Results for crystals that contain tin: formation energy, volume per atom and density

For 16 crystals that contain tin, the formation energy, volume per atom and density were calculated with rev-vdW-DF2 using VASP, and the table gives the results. The mean atomic mass column is derived from each formula rather than computed.

```
crystal,structure,formation energy (eV/atom),volume per atom (Å³),mean atomic mass (u),density (g/cm³)
ZrVSnS6,P3m1,-1.012,20.9,50,4.01
LiSn2B4,Amm2,0.440,16.2,41,4.20
Mo2Sn3S10,C2/m,-0.607,21.1,58,4.56
Si5Ge3Sn2C4,R3m,0.361,16.7,46,4.57
Sn2H2S,C2/m,-0.044,18.9,54,4.78
VSnSe2S2,Pm,-0.566,21.9,65,4.94
CdSn3S4,P4mm,-0.412,24.8,75,4.99
ZnSn2O3,Cmme,-1.331,18.1,58,5.37
Na2HfSnO4,Cm,-2.097,15.6,51,5.42
Zr2Sn3Se10,C2/m,-0.729,26.1,89,5.63
Sn8Te3Se4S,Pm,-0.401,28.9,105,6.02
GeSnTe4,Cmc2_1,-0.063,31.0,117,6.27
PtWSnS6,P3m1,-0.487,19.9,77,6.39
WSnTe2S2,P-6m2,-0.158,23.8,104,7.24
SnPbSbH,Amm2,0.276,23.3,112,7.99
Nb3Ir3Si2GeSn,Pm,-0.325,17.5,110,10.49
```

Where the volume per atom is larger, the mean atomic mass is usually higher too. The tendency fails for VSnSe2S2 and Nb3Ir3Si2GeSn. Although VSnSe2S2 has the larger volume per atom, 21.9 Å³ against 17.5 Å³, its mean atomic mass of 65 u is lower than the 110 u of Nb3Ir3Si2GeSn.

Another case runs against the trend. ZrVSnS6 has a larger volume per atom than ZnSn2O3, 20.9 Å³ against 18.1 Å³, but its mean atomic mass of 50 u is lower than the 58 u of ZnSn2O3. A mean volume per atom of 27.9 Å³ holds for the 3 crystals that contain tellurium. The remaining ones average 20.1 Å³.